Here you will find calculated values of the transverse speed of sound, elastic constant C44 and shear modulus for 12 crystals that contain nickel. The calculations were done with PET-OMat-S in UPET 0.3.1.

| crystal | structure | transverse speed of sound (km/s) | C44 (GPa) | shear modulus (GPa) |
|---|---|---|---|---|
| CoNi2Pd | P-6m2 | 2.73 | 53.4 | 72.22 |
| Mn2NiPd | P4/mmm | 2.39 | 86.5 | 47.92 |
| TiAl3Ni4 | Im-3m | 3.19 | 92.3 | 61.79 |
| AlNiRhRu | F-43m | 2.99 | 140.7 | 82.30 |
| YbNiSb | half-Heusler | 2.54 | 55.8 | 61.17 |
| Co2NiIr | P3m1 | 2.85 | 83.0 | 103.35 |
| Co5Ni3SiGe3 | P3m1 | 1.93 | 41.1 | 32.04 |
| MnNi6Pt | Fm-3m | 2.92 | 129.4 | 90.80 |
| NiRu3Si8 | R-3m | 2.28 | 41.5 | 28.43 |
| NbGaNi2 | P4/mmm | 2.83 | 111.7 | 69.93 |
| Co5Ni4Ag | P3m1 | 2.84 | 55.0 | 73.85 |
| Ti2Ta2Co5Ni | P4mm | 2.52 | 76.3 | 64.66 |

There is a tendency, with some exceptions, for the shear modulus to be higher in crystals where the transverse speed of sound is higher. TiAl3Ni4 and Co5Ni4Ag go against this tendency. The transverse speed of sound of TiAl3Ni4 (3.19 km/s) is higher than that of Co5Ni4Ag (2.84 km/s), yet its shear modulus (61.79 GPa) is lower than the shear modulus of Co5Ni4Ag (73.85 GPa). Of all crystals in the table, Co2NiIr has the highest shear modulus (103.35 GPa) and NiRu3Si8 the lowest (28.43 GPa). The transverse speed of sound hardly separates Co2NiIr (2.85 km/s) from NbGaNi2 (2.83 km/s), whereas the shear modulus does: 103.35 GPa for Co2NiIr and 69.93 GPa for NbGaNi2.

Some of these crystals exist only on paper, and calculations of this kind do not show which of them can be made.